Calculations with PET-OMAD-S in UPET 0.3.1 supplied the density, Young's modulus, elastic constant C44 and elastic constant C11 shown for the 11 crystals that contain platinum in this table.

| crystal | structure | density (g/cm³) | Young's modulus (GPa) | C44 (GPa) | C11 (GPa) |
|---|---|---|---|---|---|
| CuPtMo6 | Pm-3 | 11.704 | 272.56 | 80.21 | 450.39 |
| AlPt3 | I4/mcm | 17.513 | 231.23 | 105.97 | 374.02 |
| Ta6AlPt | Pm-3 | 16.045 | 226.70 | 65.54 | 369.26 |
| GaPt3 | I4/mcm | 18.468 | 175.84 | 83.82 | 325.77 |
| PdPtSi | half-Heusler | 12.090 | 114.03 | 45.21 | 242.60 |
| TiAgPtRu | F-43m | 12.533 | 76.54 | 78.60 | 206.49 |
| Ga3Pt2 | P-3m1 | 12.234 | 120.38 | 44.21 | 187.07 |
| SrPt2Si | P6_222 | 10.595 | 117.90 | 52.03 | 176.70 |
| CdPt2Sn | P-6m2 | 12.967 | 76.06 | 53.66 | 136.45 |
| MgPtSb | half-Heusler | 9.170 | 92.81 | 38.64 | 134.56 |
| K2Pt | antifluorite | 4.337 | 28.32 | 12.50 | 31.46 |

The density and the elastic constant C44 move largely in step, and a higher elastic constant C44 is found mostly among the crystals whose density is higher. Not every pair follows it, however. For CdPt2Sn the density is 12.967 g/cm³ and for CuPtMo6 it is 11.704 g/cm³, so CdPt2Sn has the higher density, but its elastic constant C44 of 53.66 GPa is lower than the 80.21 GPa found for CuPtMo6. Of the crystals in the table, GaPt3 has the highest density, at 18.468 g/cm³, and K2Pt has the lowest, at 4.337 g/cm³.